Using UPET at the PET-OMAD-S level, we calculated the volume per atom and density of 10 crystals of space group Pm. The results are tabulated below. The calculations do not produce the mean atomic mass, which is determined by the formula of each crystal.

```
crystal        mean atomic mass (u)  volume per atom (Å³)  density (g/cm³)
ZrHfTi2Mo2N6                  53.45                 10.28            8.636
Ta2NbPC2                      84.97                 13.71           10.294
Zr2SiN4                       38.08                 14.54            4.348
PdPtSiGe                     100.55                 15.36           10.868
Al4In6As2P7N                  58.88                 22.66            4.314
Ga3AlAs4                      66.98                 22.77            4.884
AlIn5Sb4N2                    93.01                 25.79            5.989
AlGa2InSb2As2                 84.33                 26.97            5.193
Zn2Hg2Te3Se                  124.21                 29.66            6.954
Ga5In3Sb8                    104.20                 30.78            5.622
```

- Ga5In3Sb8 tops the table for volume per atom with 30.78 Å³, while ZrHfTi2Mo2N6 comes last with 10.28 Å³.
- On the whole, the mean atomic mass tends to rise with the volume per atom.
- The tendency does not hold for Al4In6As2P7N and Ta2NbPC2. The volume per atom is 22.66 Å³ for Al4In6As2P7N and 13.71 Å³ for Ta2NbPC2, while the mean atomic mass is 58.88 u and 84.97 u respectively, so the mean atomic mass of Al4In6As2P7N is lower.
- For the 3 entries that contain antimony, the mean volume per atom comes to 27.85 Å³. For all other entries it is 18.43 Å³.